This table holds calculated values of the electron affinity, ionisation energy and band gap for 7 films with (110) faces. The calculations were done in VASP 6.6.1 at the rev-vdW-DF2 level. Before these calculations, the structures were relaxed with a different method, r2SCAN.

```
crystal,crystal structure,film,electron affinity (eV),ionisation energy (eV),band gap (eV)
BP(110),zinc blende,11.2 Å,5.471,5.75,0.3
Zn3SO2(110),Cmc2_1,10.2 Å,4.840,6.54,1.7
MgGeP2(110),I-42d,6.1 Å,4.790,5.41,0.6
ThCl4(110),I4_1/amd,17.9 Å,4.669,8.29,3.6
InSb(110),zinc blende,6.9 Å,4.516,4.75,0.2
AgGaS2(110),I-42d,8.0 Å,4.457,6.15,1.7
InAgSe2(110),I-42d,4.3 Å,4.236,6.03,1.8
```

There is a general tendency for the ionisation energy to be higher in crystals whose band gap is larger. Compare InAgSe2(110) with Zn3SO2(110). Although the band gap of InAgSe2(110) (1.8 eV) is larger than that of Zn3SO2(110) (1.7 eV), the ionisation energy of InAgSe2(110) (6.03 eV) is lower than that of Zn3SO2(110) (6.54 eV). Among these crystals, ThCl4(110) has the highest ionisation energy, at 8.29 eV, and InSb(110) the lowest ionisation energy, at 4.75 eV.